## Outward shift of the neighbours and density of states near the Fermi level of point defects in crystals that contain titanium

Here are 14 point defects in crystals that contain titanium. For each one the table gives the outward shift of the neighbours and density of states near the Fermi level. These are calculated values, from PBE runs in VASP 6.6.1.

| crystal | crystal structure | defect | mean outward shift of neighbours (Å) | DOS within 0.4 eV of the Fermi level (states/eV per atom) |
|---|---|---|---|---|
| Ti3Hg | Pm-3n | Hg vacancy, cell of 31 atoms | 0.0 | 1.259 |
| TiAl5CoMo | P4/mmm | Co-on-Al antisite (next to 8 Al and 4 Mo), cell of 32 atoms | 0.0 | 0.845 |
| TiTaRu2 | P4/mmm | Ta vacancy, cell of 31 atoms | 0.0 | 0.485 |
| ZrHfTiN3 | P3m1 | N vacancy (next to 3 Hf and 3 Ti), cell of 23 atoms | 0.0 | 0.398 |
| TiTaCN | R3m | N vacancy, cell of 27 atoms | 0.1 | 0.372 |
| Ti3NbCN3 | R3m | Ti vacancy (site 1 of 3), cell of 31 atoms | 0.1 | 0.368 |
| ZrHfTi2N4 | I-4m2 | Ti vacancy (site 1 of 2), cell of 31 atoms | 0.1 | 0.363 |
| HfTi2CN2 | I4/mmm | Hf-on-Ti antisite, cell of 30 atoms | 0.0 | 0.350 |
| HfTi2N3 | I4/mmm | Hf vacancy, cell of 29 atoms | 0.1 | 0.345 |
| HfTiN2 | Cm | Hf vacancy (site 3 of 3), cell of 23 atoms | 0.1 | 0.341 |
| Hf3TiN4 | Pmm2 | Hf vacancy (site 1 of 3), cell of 31 atoms | 0.1 | 0.295 |
| HfTiSi4 | Amm2 | Si-on-Hf antisite, cell of 30 atoms | 0.0 | 0.290 |
| Zr2HfTiSi8 | Cm | Ti-on-Zr antisite, cell of 24 atoms | 0.0 | 0.282 |
| Sc3TiN4 | Pm-3m | Ti-on-Sc antisite, cell of 32 atoms | −0.1 | 0.202 |

There is no clear link between outward shift of the neighbours and density of states near the Fermi level in this table. Of all the crystals here, the Hg vacancy in Ti3Hg has the highest density of states near the Fermi level: 1.259 states/eV per atom. At the other end sits the Ti-on-Sc antisite in Sc3TiN4, with 0.202 states/eV per atom.